Density of states near the Fermi level and outward shift of the neighbours of point defects in crystals that contain niobium

The table below lists density of states near the Fermi level and outward shift of the neighbours for 20 point defects in crystals that contain niobium. All values were calculated with r2SCAN in VASP 6.6.1.

<table>
<tr><th>crystal</th><th>crystal structure</th><th>defect</th><th>DOS within 0.4 eV of the Fermi level (states/eV per atom)</th><th>mean outward shift of neighbours (Å)</th></tr>
<tr><td>HfTiNb2Si4</td><td>R3m</td><td>Hf vacancy, cell of 31 atoms</td><td>0.53</td><td>-0.14</td></tr>
<tr><td>Nb2MoSi6</td><td>C222</td><td>Nb vacancy, cell of 35 atoms</td><td>0.28</td><td>-0.09</td></tr>
<tr><td>Nb2CN</td><td>R-3m</td><td>C-on-N antisite, cell of 28 atoms</td><td>0.32</td><td>-0.05</td></tr>
<tr><td>NbWC2</td><td>P-6m2</td><td>W-on-Nb antisite, cell of 32 atoms</td><td>0.35</td><td>-0.03</td></tr>
<tr><td>TaNb2Al9</td><td>Immm</td><td>Al vacancy (site 4 of 4), cell of 35 atoms</td><td>0.30</td><td>-0.02</td></tr>
<tr><td>TiTaNbC3</td><td>I4mm</td><td>Ti-on-Nb antisite, cell of 30 atoms</td><td>0.31</td><td>-0.02</td></tr>
<tr><td>TaNbW5Mo</td><td>R3m</td><td>W-on-Ta antisite, cell of 32 atoms</td><td>0.40</td><td>-0.02</td></tr>
<tr><td>TaNb5As6</td><td>P-6m2</td><td>Nb vacancy (site 2 of 3), cell of 35 atoms</td><td>0.50</td><td>-0.02</td></tr>
<tr><td>HfNb3Al2C2</td><td>P3m1</td><td>Nb-on-Hf antisite, cell of 32 atoms</td><td>0.34</td><td>-0.02</td></tr>
<tr><td>Ti2NbMoN4</td><td>P-3m1</td><td>Mo-on-Nb antisite, cell of 32 atoms</td><td>0.56</td><td>-0.01</td></tr>
<tr><td>TaNbN</td><td>P31m</td><td>N vacancy (site 2 of 2), cell of 26 atoms</td><td>0.43</td><td>0.01</td></tr>
<tr><td>Ti3NbAl2C2</td><td>P3m1</td><td>Nb-on-Ti antisite (site 3 of 3), cell of 32 atoms</td><td>0.33</td><td>0.02</td></tr>
<tr><td>NbWSi4</td><td>Cmmm</td><td>Nb-on-W antisite, cell of 36 atoms</td><td>0.25</td><td>0.02</td></tr>
<tr><td>NbAl10Mo</td><td>P312</td><td>Nb-on-Al antisite (site 1 of 5), cell of 36 atoms</td><td>0.29</td><td>0.02</td></tr>
<tr><td>Nb4AsP3</td><td>Pmm2</td><td>P vacancy (site 3 of 3), cell of 31 atoms</td><td>0.34</td><td>0.02</td></tr>
<tr><td>Ta3NbC4</td><td>I4/mmm</td><td>Nb vacancy, cell of 31 atoms</td><td>0.30</td><td>0.03</td></tr>
<tr><td>TiNbCN</td><td>P4/mmm</td><td>C vacancy, cell of 31 atoms</td><td>0.40</td><td>0.07</td></tr>
<tr><td>TiNbAlC</td><td>P-3m1</td><td>C vacancy (next to 6 Ti), cell of 31 atoms</td><td>0.42</td><td>0.07</td></tr>
<tr><td>Ta2NbC3</td><td>P-6m2</td><td>Ta vacancy (site 1 of 3), cell of 35 atoms</td><td>0.30</td><td>0.08</td></tr>
<tr><td>NbMoC2</td><td>P-3m1</td><td>Nb vacancy, cell of 35 atoms</td><td>0.55</td><td>0.11</td></tr>
</table>

Sorting by density of states near the Fermi level doesn't bring the outward shift of the neighbours into any clear order.